The table below lists the ionisation energy and minimum direct gap of 12 films that contain oxygen, all calculated with LDA in GPAW. Before these calculations, all structures were relaxed with r2SCAN.

\begin{tabular}{lrrrr}
\hline
crystal & crystal structure & film & ionisation energy (eV) & minimum direct gap (eV) \\
\hline
GeO2(100) & rutile & 8.9 Å & 8.6 & 2.2 \\
SiGeO4(010) & Cmmm & 12.3 Å & 8.0 & 2.3 \\
SnO2(001) & Pbcn & 13.1 Å & 7.6 & 0.5 \\
TiO2(001) & Pbcn & 4.9 Å & 7.2 & 2.4 \\
NbBiO4(110) & Cmc2\_1 & 7.6 Å & 7.1 & 2.4 \\
Ga2O3(0001) & R-3c & 4.5 Å & 6.4 & 2.3 \\
MgO(11-20) & wurtzite & 6.6 Å & 6.0 & 3.0 \\
CaRu2O6(11-20) & P-31m & 10.4 Å & 5.6 & 0.3 \\
Bi2O3(010) & P2\_1/c & 8.1 Å & 5.1 & 2.6 \\
Mg5ZnO6(010) & Cmmm & 12.7 Å & 4.7 & 3.5 \\
CuBiSeO(100) & P4/nmm & 7.8 Å & 4.5 & 0.5 \\
BaSrO2(11-20) & P-6m2 & 9.1 Å & 2.5 & 1.0 \\
\hline
\end{tabular}

The minimum direct gap is largest for Mg5ZnO6(010) and smallest for CaRu2O6(11-20), with values of 3.5 eV and 0.3 eV respectively. Comparing the ionisation energy with the minimum direct gap across the table reveals no consistent pattern.